Listed here are the linear thermal expansion coefficient at 300 K, entropy at 298 K, formation energy and transverse speed of sound of 15 crystals of three elements. All values were obtained from PBEsol calculations run in VASP 6.6.1.

```
crystal,linear thermal expansion at 300 K (×10⁻⁶/K),entropy at 298 K (J/(K·mol of atoms)),formation energy (eV/atom),transverse speed of sound (km/s)
K8TeSe3 (Pm-3m),28,45,-1.0570,1.8
Li2MgAg3 (P-3m1),27,36,-0.2065,1.7
Na7LiS4 (P-43m),27,31,-1.0809,3.0
Sr3PbF8 (Pm-3m),19,29,-3.5655,2.4
CdPb2Se3 (P-3m1),18,49,-0.5095,1.7
Ba3SrF8 (Pm-3m),18,31,-3.9295,2.4
VInFe2 (Heusler),10,28,0.0306,3.1
ZnHg2Te3 (I-4m2),7,49,-0.2179,1.5
Ga2BSb3 (P3m1),7,33,0.1880,2.6
LuRu2Si2 (I4/mmm),7,28,-0.8855,2.9
Zr3TiN4 (Pm-3m),6,19,-1.9136,4.9
MgSc3B8 (P6/mmm),6,11,-0.6947,7.2
In3SbP2 (I-4m2),5,37,-0.1138,2.2
Mo3PC2 (R32),5,17,-0.1937,4.8
InB3P4 (P-43m),4,17,0.0368,4.6
```

In terms of transverse speed of sound, MgSc3B8 comes out on top with 7.2 km/s, and ZnHg2Te3 at the bottom with 1.5 km/s. A higher transverse speed of sound mostly goes together with a lower entropy at 298 K in this table. Exceptions exist, such as K8TeSe3 compared with Li2MgAg3. The transverse speed of sound of K8TeSe3 (1.8 km/s) is higher than that of Li2MgAg3 (1.7 km/s), but its entropy at 298 K (45 J/(K·mol of atoms)) is higher than 36 J/(K·mol of atoms).